The following table summarises the electronic permittivity and longitudinal speed of sound obtained so far for 8 crystals that contain selenium. Every value comes from a calculation with PBE, run in the unnamed code.

```
crystal,structure,electronic relative permittivity,longitudinal speed of sound (km/s)
NbCu3SeS3,R3m,6.619,4.03
MgSe,rock salt,6.616,5.31
ZnAl2Se4,I-4,6.296,4.12
Zn3CdSeS3,Cm,6.254,4.62
K2Au2GeSe4,Fddd,6.135,2.12
LuYSe2F2,R-3m,5.589,4.24
K2Li2GeSe4,Fddd,5.325,3.35
Mg6TeSe5,P3m1,4.851,4.35
```

Among these crystals, NbCu3SeS3 has the highest electronic permittivity, at 6.619, while Mg6TeSe5 has the lowest, at 4.851. Within this set, the longitudinal speed of sound does not follow the electronic permittivity in any recognisable way. NbCu3SeS3 and MgSe have almost the same electronic permittivity (6.619 and 6.616), yet their longitudinal speed of sound differs clearly, at 4.03 km/s and 5.31 km/s.